Using MACE and the MACE-MPA-0 method, we computed the Debye temperature, Young's modulus and minimum optical phonon frequency for 11 crystals of space group Cm, and the table gathers them in one place.

| crystal | elastic Debye temperature (K) | Young's modulus (GPa) | min. optical phonon at Γ (cm⁻¹) |
|---|---|---|---|
| AlGaBi2 | 170.1 | 45.93 | 33.81 |
| In6Sb3As2P | 177.7 | 42.96 | 13.77 |
| Ni3Au2Sb2 | 209.9 | 80.08 | 65.12 |
| In6As5P | 222.2 | 57.86 | 45.06 |
| AlGa2InSb4 | 226.1 | 59.89 | 41.60 |
| YGaN2 | 355.2 | 95.84 | 59.67 |
| Si10GePb | 386.2 | 96.24 | 54.11 |
| ZnSiO3 | 483.4 | 117.91 | 69.27 |
| MnFe4Ni11 | 493.0 | 242.67 | 76.08 |
| YAlGaN3 | 518.1 | 169.83 | 123.70 |
| FeCo3B4 | 699.9 | 328.07 | 121.10 |

- There is a general tendency in the table for a higher Young's modulus to go along with a higher minimum optical phonon frequency.
- The tendency does not hold everywhere. Compared with Ni3Au2Sb2, Si10GePb has a higher Young's modulus (96.24 GPa against 80.08 GPa) but a lower minimum optical phonon frequency (54.11 cm⁻¹ against 65.12 cm⁻¹).
- The highest minimum optical phonon frequency belongs to YAlGaN3 (123.70 cm⁻¹), while In6Sb3As2P has the lowest (13.77 cm⁻¹).
- The 3 crystals that contain indium have a mean minimum optical phonon frequency of 33.48 cm⁻¹, while the rest average 75.36 cm⁻¹.